Calculated mean nearest-neighbour distance and surface energy of films with (11-20) faces

The table lists the mean nearest-neighbour distance and surface energy of 10 films with (11-20) faces, calculated with MACE-MPA-0 in MACE.

| crystal | crystal structure | film | mean nearest-neighbour distance (Å) | surface energy (J/m²) |
|---|---|---|---|---|
| Mg3ZnO4(11-20) | P3m1 | 6.6 Å | 1.936 | 1.244 |
| HfBe2(11-20) | P6/mmm | 11.3 Å | 2.329 | 2.113 |
| MgO2(11-20) | R-3m | 4.8 Å | 1.663 | 1.468 |
| MgTe(11-20) | wurtzite | 16.0 Å | 2.781 | 0.294 |
| Ga4SbAsP2(11-20) | R3m | 6.0 Å | 2.413 | 0.538 |
| AlInSbAs(11-20) | P3m1 | 8.6 Å | 2.561 | 0.436 |
| ScAuGe(11-20) | P6_3mc | 8.6 Å | 2.665 | 1.162 |
| Ga4BSb2As3(11-20) | R3m | 8.0 Å | 2.410 | 0.455 |
| MgSnAs2(11-20) | R3m | 4.3 Å | 2.593 | 0.422 |
| BeO(11-20) | wurtzite | 10.8 Å | 1.611 | 1.493 |

A larger mean nearest-neighbour distance is, for most entries, accompanied by a lower surface energy. Compared with MgO2(11-20), HfBe2(11-20) combines a larger mean nearest-neighbour distance (2.329 Å versus 1.663 Å) with a higher surface energy (2.113 J/m² versus 1.468 J/m²), contrary to the tendency stated above. The largest mean nearest-neighbour distance in the table belongs to MgTe(11-20) (2.781 Å), the smallest mean nearest-neighbour distance to BeO(11-20) (1.611 Å).